# Calculated maximum shift of a host atom and outward shift of the neighbours for point defects in crystals that contain zinc

Below are the maximum shift of a host atom and outward shift of the neighbours of 12 point defects in crystals that contain zinc, each calculated with r2SCAN using VASP.

```
crystal      crystal structure                                             defect  max. shift of a host atom (Å)  mean outward shift of neighbours (Å)
MgZn2Cd3O6                P3m1          O vacancy (site 5 of 6), cell of 35 atoms                           0.31                                 -0.30
CdZnS2                    P3m1                       Zn vacancy, cell of 35 atoms                           0.23                                  0.06
ZnCd3S4                     Cm  Zn-on-Cd antisite (site 1 of 3), cell of 32 atoms                           0.19                                 -0.16
MgZn4O5                   R-3m                       Mg vacancy, cell of 39 atoms                           0.15                                  0.15
Mg2ZnCdS4                  R3m         Mg vacancy (site 2 of 2), cell of 31 atoms                           0.10                                  0.08
ZnS                     P6_3mc         Zn vacancy (site 2 of 3), cell of 35 atoms                           0.08                                 -0.04
MgZn2S3                  I-4m2                Zn-on-Mg antisite, cell of 30 atoms                           0.08                                 -0.08
Zn2Ni3O8                P6_3mc  Ni-on-Zn antisite (6-fold site), cell of 26 atoms                           0.08                                 -0.06
ZnAg3                 P6_3/mmc                       Zn vacancy, cell of 23 atoms                           0.05                                 -0.01
Mg2ZnCdTe4                  Cm                Mg-on-Cd antisite, cell of 32 atoms                           0.04                                 -0.04
MgZnO2                    R-3m                Zn-on-Mg antisite, cell of 28 atoms                           0.03                                  0.03
ZnCd2Hg3Te6               P3m1  Cd-on-Hg antisite (site 2 of 3), cell of 36 atoms                           0.01                                 -0.01
```

Sorting by maximum shift of a host atom does not bring the outward shift of the neighbours into any recognisable order. The largest maximum shift of a host atom in the table belongs to the O vacancy in MgZn2Cd3O6, at 0.31 Å, and the smallest to the Cd-on-Hg antisite in ZnCd2Hg3Te6, at 0.01 Å.